Crystals of space group Pmm2: net spin moment per atom and Fermi velocity

Below are net spin moment per atom and Fermi velocity of 8 crystals of space group Pmm2. None of the values is measured. They were computed in VASP with PBE. These calculations start from structures relaxed with PBEsol. Mean atomic mass is derived from the formula. It is not an output of the calculations. Not all of these crystals are known to be makeable. The calculations do not settle this. Some exist only on paper.

| crystal | net moment per atom (μB) | mean atomic mass (u) | mean Fermi velocity (×10⁵ m/s) |
|---|---|---|---|
| KTiSeO | 0.250 | 45 | 1.885 |
| CaTiAsBr | 0.455 | 61 | 2.653 |
| CaMnAsBr | 1.220 | 62 | 2.858 |
| MnCoNiPd | 1.554 | 70 | 2.826 |
| CaTiAsI | 0.500 | 72 | 1.621 |
| CoPdGe2 | 0.071 | 78 | 2.874 |
| MnNiPd2 | 1.147 | 82 | 2.299 |
| CaMnBiBr | 1.228 | 96 | 1.759 |

The highest Fermi velocity belongs to CoPdGe2, at 2.874 ×10⁵ m/s. The lowest belongs to CaTiAsI, at 1.621 ×10⁵ m/s. The Fermi velocity and the mean atomic mass show no clear relation in this table. Split the table by whether the crystals contain palladium. The 3 that do average 2.666 ×10⁵ m/s in Fermi velocity. The rest average 2.155 ×10⁵ m/s.